# Crystals of space group Pmc2_1 that contain oxygen: band gap, volume per atom and density

Calculations with r2SCAN in the unnamed plane-wave code gave the band gap, volume per atom and density of 12 crystals of space group Pmc2_1 that contain oxygen, which are collected in this table.

| crystal | band gap (eV) | volume per atom (Å³) | density (g/cm³) |
|---|---|---|---|
| CaAlNO | 2.294 | 13.31 | 3.028 |
| Li2MnFeAs2O8 | 0.698 | 11.32 | 4.216 |
| MgZnO2 | 2.661 | 11.80 | 4.280 |
| HfTiO4 | 3.180 | 18.41 | 4.364 |
| MoSnO5 | 1.685 | 15.95 | 4.382 |
| ZnAlNO | 2.482 | 11.03 | 4.607 |
| Zn2SO | 1.519 | 15.29 | 4.856 |
| Zr2S3O | 0.178 | 16.04 | 5.084 |
| HfWO5 | 1.260 | 16.70 | 6.283 |
| InCuSnO4 | 0.000 | 12.57 | 6.813 |
| InAgSnO4 | 0.433 | 13.17 | 7.303 |
| InAuSnO4 | 0.000 | 13.23 | 8.865 |

The band gap showed no steady trend down the group in the series InCuSnO4 0.000 eV, InAgSnO4 0.433 eV, InAuSnO4 0.000 eV. Where the band gap was larger, the density was usually lower. The tendency did not hold for ZnAlNO and Li2MnFeAs2O8. ZnAlNO had a band gap of 2.482 eV and a density of 4.607 g/cm³, while Li2MnFeAs2O8 had 0.698 eV and 4.216 g/cm³, so the larger band gap came with the higher density. A further exception was found for HfTiO4 and CaAlNO: HfTiO4 had the larger band gap (3.180 eV against 2.294 eV), yet its density was higher than that of CaAlNO (4.364 g/cm³ against 3.028 g/cm³). Of the crystals in the table, 3 contain indium. Their band gap averaged 0.144 eV, whereas the others averaged 1.773 eV.